# Substitution energy and density of states near the Fermi level for a set of phosphorus-doped crystals that contain carbon

In this exercise we work with 13 phosphorus-doped crystals that contain carbon, whose substitution energy and density of states near the Fermi level were computed at the r2SCAN level in GPAW 26.7.0.

| crystal | crystal structure | defect | substitution energy (eV) | DOS within 0.4 eV of the Fermi level (states/eV per atom) |
|---|---|---|---|---|
| Ta2C | CdI2 type | P-doped, cell of 27 atoms | 2.0 | 0.287 |
| Ta2NbC3 | P-3m1 | P-doped, cell of 24 atoms | 1.7 | 0.325 |
| TiTaC2 | R-3m | P-doped, cell of 28 atoms | 1.6 | 0.300 |
| HfTaC2 | P4/mmm | P-doped, cell of 32 atoms | 1.4 | 0.228 |
| TiNbC2 | R-3m | P-doped, cell of 28 atoms | 1.3 | 0.322 |
| ZrTiCN | R3m | P-doped, cell of 28 atoms | 1.1 | 0.304 |
| Mo6C5 | C2/m | P-doped, cell of 33 atoms | 0.7 | 0.568 |
| HfTiC2 | R-3m | P-doped, cell of 28 atoms | 0.5 | 0.151 |
| Si5Ge2C3 | Cm | P-doped, cell of 30 atoms | 0.3 | 0.120 |
| TaSi4C5 | P3m1 | P-doped, cell of 40 atoms | 0.1 | 0.156 |
| NbSiC2 | P3m1 | P-doped, cell of 36 atoms | 0.0 | 0.166 |
| Si4Ge3SnC2 | Cm | P-doped, cell of 30 atoms | -0.2 | 0.094 |
| Si2GeSnC2 | P3m1 | P-doped, cell of 24 atoms | -1.1 | 0.108 |

Of all entries, P-doped Mo6C5 shows the highest density of states near the Fermi level (0.568 states/eV per atom), while P-doped Si4Ge3SnC2 shows the lowest (0.094 states/eV per atom). If the rows are compared pairwise, the one with the higher substitution energy usually also has the higher density of states near the Fermi level. Against the tendency, P-doped Ta2C combines a higher substitution energy than P-doped Mo6C5 (2.0 eV against 0.7 eV) with a density of states near the Fermi level that is lower (0.287 states/eV per atom against 0.568 states/eV per atom). Averaged over the 5 crystals that contain silicon, the density of states near the Fermi level comes to 0.129 states/eV per atom, compared with 0.311 states/eV per atom for the rest. Here the defects carry no charge, and the energies assume atoms are exchanged with the pure elements.